Here are the volume per atom, elastic constant C12, density and shear modulus for 7 crystals with the rock-salt structure. All values were calculated with LDA, using CP2K 2026.2.

```
crystal,volume per atom (Å³),C12 (GPa),density (g/cm³),shear modulus (GPa)
LaN,17.989,84.82,7.06,75.9
SnAs,22.732,27.92,7.07,42.4
LaP,26.364,27.83,5.35,49.4
LaAs,28.027,23.08,6.33,46.3
CaSe,24.609,19.56,4.02,38.9
LaSb,32.973,14.77,6.56,34.1
LaBi,34.519,13.66,8.37,31.7
```

The volume per atom and the elastic constant C12 mostly move in opposite directions here: when the volume per atom is larger, the elastic constant C12 tends to be lower. Compare LaP and CaSe: the volume per atom is larger for LaP (26.364 Å³, against 24.609 Å³), but the elastic constant C12 is higher (27.83 GPa, against 19.56 GPa).

With LDA, the volumes tend to come out a little smaller than measured ones, which makes the densities slightly too high.